Computed values of formation energy and volume per atom for crystals of space group P6_3/mmc

Calculations with PBEsol in VASP 6.6.1 yield the formation energy and volume per atom of 8 crystals of space group P6_3/mmc, which the table collects.

```
crystal  formation energy (eV/atom)  volume per atom (Å³)
SrAuAs                       -0.934                 24.11
RbNiCl3                      -1.222                 23.79
BaPdS3                       -0.990                 22.07
NiSb                          0.055                 20.43
TiAg3                         0.107                 16.64
TiCuAs                       -0.413                 14.56
V3AlC2                       -0.598                 10.71
MoC2                          0.899                  8.75
```

With 24.11 Å³, SrAuAs has the largest volume per atom of all, while the volume per atom of MoC2, 8.75 Å³, is the smallest in the table. The volume per atom and the formation energy mostly move in opposite directions: crystals with a larger volume per atom usually show a lower formation energy. The tendency does not hold for NiSb and V3AlC2. Although NiSb has a larger volume per atom (20.43 Å³, compared with 10.71 Å³), its formation energy is higher: 0.055 eV/atom against -0.598 eV/atom.